Here you will find 11 films with (001) faces, each with its work function and surface energy. None of these values are measured. They come from LDA calculations run in Quantum ESPRESSO.

| crystal | crystal structure | film | work function (eV) | surface energy (J/m²) |
|---|---|---|---|---|
| RuGe(001) | P2_13 | 7.2 Å | 4.945 | 2.05 |
| PdSe2(001) | Pa-3 | 12.2 Å | 5.086 | 0.46 |
| Cu3PdAs2(001) | P-4m2 | 5.9 Å | 5.095 | 1.00 |
| ReW2(001) | Fmmm | 13.2 Å | 5.216 | 3.74 |
| VO2(001) | P4_2/mnm | 5.4 Å | 5.299 | 1.56 |
| Ni3CuPt2(001) | P2/m | 6.2 Å | 5.811 | 2.08 |
| Ba2IrO4(001) | I4/mmm | 6.5 Å | 2.359 | 0.57 |
| PdAs2(001) | C2/c | 5.3 Å | 5.205 | 1.34 |
| Ta2VC3(001) | Immm | 4.6 Å | 4.495 | 4.13 |
| HfGe2(001) | Cmcm | 9.3 Å | 4.472 | 1.48 |
| TiB(001) | Pnma | 9.0 Å | 3.906 | 3.56 |

The largest work function here is that of Ni3CuPt2(001), 5.811 eV, and the smallest is that of Ba2IrO4(001), 2.359 eV. We see no clear connection between the surface energy and the work function of these crystals.